Maximum gap near the Fermi level, change in volume per atom and maximum atomic spin moment in point defects in crystals that contain oxygen

I calculated the maximum gap near the Fermi level, change in volume per atom and maximum atomic spin moment of 8 point defects in crystals that contain oxygen with PBEsol, using the unnamed plane-wave code, and the table lists the results.

```
crystal    crystal structure                                          defect  max. gap near the Fermi level (eV)  change in volume (%)  max. spin moment of an atom (μB)
MgHfTiO5                Amm2                      Ta-doped, cell of 48 atoms                                3.10                -0.254                             0.239
Si2GeSnO8                 C2                      Fe-doped, cell of 48 atoms                                0.73                 0.141                             2.743
ScV2AgO7                  C2                      Mo-doped, cell of 33 atoms                                1.55                 0.169                             0.274
SiO2                  rutile  3.12% N, +1% biaxial strain in the (001) plane                                4.38                 0.258                             0.524
MgO                rock salt                      Re-doped, cell of 54 atoms                                3.32                 0.474                             0.585
MgSb2O6             P4_2/mnm                       N-doped, cell of 36 atoms                                0.82                 0.731                             0.643
NiO                     R-3m                      Si-doped, cell of 64 atoms                                0.20                 1.495                             1.319
LiNbO3                   R3c                                         12.5% K                                2.20                 4.047                             0.697
```

On the whole, the maximum atomic spin moment is smaller where the maximum gap near the Fermi level is larger. SiO2 with 3.12% N has a larger maximum gap near the Fermi level than Ta-doped MgHfTiO5 (4.38 eV against 3.10 eV), yet its maximum atomic spin moment is larger: 0.524 μB against 0.239 μB.

I also find the tendency broken by Re-doped MgO and Mo-doped ScV2AgO7. The maximum gap near the Fermi level of Re-doped MgO is larger, 3.32 eV compared with 1.55 eV for Mo-doped ScV2AgO7, but its maximum atomic spin moment is larger, at 0.585 μB against 0.274 μB. I find the largest maximum gap near the Fermi level for SiO2 with 3.12% N and the smallest for Si-doped NiO, at 4.38 eV and 0.20 eV respectively.